Table of minimum direct gap, ionisation energy and electron affinity: films that contain gallium

The following 7 films that contain gallium were calculated with PBE in GPAW, and the table reports their minimum direct gap, ionisation energy and electron affinity. Before these calculations, all structures were relaxed with PBEsol.

| crystal | crystal structure | film | minimum direct gap (eV) | ionisation energy (eV) | electron affinity (eV) |
|---|---|---|---|---|---|
| AlGaO3(11-20) | R3c | 7.3 Å | 2.23 | 7.07 | 4.8 |
| Ga2SbP(11-20) | P3m1 | 8.1 Å | 1.38 | 4.82 | 3.7 |
| GaBi(110) | – | 9 Å, Bi at the surface | 0.29 | 3.84 | 3.7 |
| Ga2InAs3(110) | Cmc2_1 | 12.0 Å | 0.99 | 4.96 | 4.0 |
| Ga2AsN(010) | Cm | 5.3 Å | 1.42 | 5.32 | 4.1 |
| Ga2PN(11-20) | P3m1 | 5.3 Å | 1.32 | 5.40 | 4.3 |
| Ga3SbAs2(100) | I-4m2 | 8.2 Å | 0.74 | 4.53 | 3.8 |

A larger electron affinity usually goes with a higher ionisation energy in this table. Ga3SbAs2(100) and Ga2SbP(11-20) run counter to this tendency. Ga3SbAs2(100) has the larger electron affinity of the two, 3.8 eV against 3.7 eV, but a lower ionisation energy, 4.53 eV against 4.82 eV.